**Crystals that contain antimony: calculated band gap and effective hole mass**

Using SIESTA with PW91, we calculated the band gap and effective hole mass of 9 crystals that contain antimony, and the results are collected in the table. All crystal structures had been relaxed with PBE before these calculations. Values of mean atomic mass follow from the formula alone. As a rule, band gaps from PW91 fall below measured values.

| crystal | structure | mean atomic mass (u) | band gap (eV) | hole mass (mₑ) |
|---|---|---|---|---|
| Al6Sb3As2P | Cm | 59.0 | 0.462 | 0.204 |
| Al6Sb3AsP2 | Cm | 55.3 | 0.444 | 0.218 |
| Al3Ga2Sb3As2 | Cm | 73.6 | 0.393 | 0.286 |
| Tl3SbTe3 | R3m | 159.7 | 0.568 | 0.785 |
| K3SbTe4 | R3c | 93.7 | 0.361 | 0.932 |
| Zr4BiSb3O14 | R-3m | 52.9 | 2.075 | 2.112 |
| Si4BiSb3O14 | R-3m | 41.4 | 2.007 | 2.174 |
| Li2TaSbO6 | R-3 | 41.3 | 2.735 | 2.314 |
| Pb4BiSb3O14 | R-3m | 74.0 | 1.201 | 4.000 |

Across the table, band gap mostly increases along with effective hole mass, so a larger effective hole mass tends to mean a larger band gap. For K3SbTe4 (effective hole mass 0.932 mₑ, band gap 0.361 eV) and Al6Sb3As2P (effective hole mass 0.204 mₑ, band gap 0.462 eV), the tendency fails: the larger effective hole mass belongs to K3SbTe4, yet its band gap is smaller.